**Table of effective hole mass, refractive index, static permittivity and effective electron mass for crystals that contain cadmium**

Calculated values of effective hole mass, refractive index, static permittivity and effective electron mass are given below for 7 crystals that contain cadmium. All calculations were performed with PBEsol in VASP.

| crystal | structure | hole mass (mₑ) | long-wavelength refractive index | static relative permittivity | electron mass (mₑ) |
|---|---|---|---|---|---|
| Be2CdN2 | P-3m1 | 0.64 | 2.7 | 27 | 0.224 |
| TiCdN2 | I-42d | 0.91 | 2.8 | 16 | 0.673 |
| Mg2Zn2CdTe5 | Imm2 | 0.30 | 2.7 | 10 | 0.114 |
| MgCdTe2 | P-4m2 | 0.28 | 2.6 | 10 | 0.120 |
| ZnAlCdAgS4 | I-4 | 0.53 | 2.5 | 9 | 0.176 |
| MgCd5S6 | P31m | 0.41 | 2.4 | 9 | 0.151 |
| AlGaCdS4 | I-4 | 0.50 | 2.4 | 9 | 0.235 |

The effective hole mass ranges from 0.28 mₑ for MgCdTe2 to 0.91 mₑ for TiCdN2. Where the effective hole mass is larger, the effective electron mass is usually larger too.

Not all crystals follow this pattern. For Be2CdN2, the effective hole mass is 0.64 mₑ and thus larger than the 0.50 mₑ of AlGaCdS4, while the effective electron mass of Be2CdN2 (0.224 mₑ) is smaller than that of AlGaCdS4 (0.235 mₑ). Averaged over the 3 crystals that contain magnesium, the effective hole mass is 0.33 mₑ. The remaining crystals average 0.65 mₑ.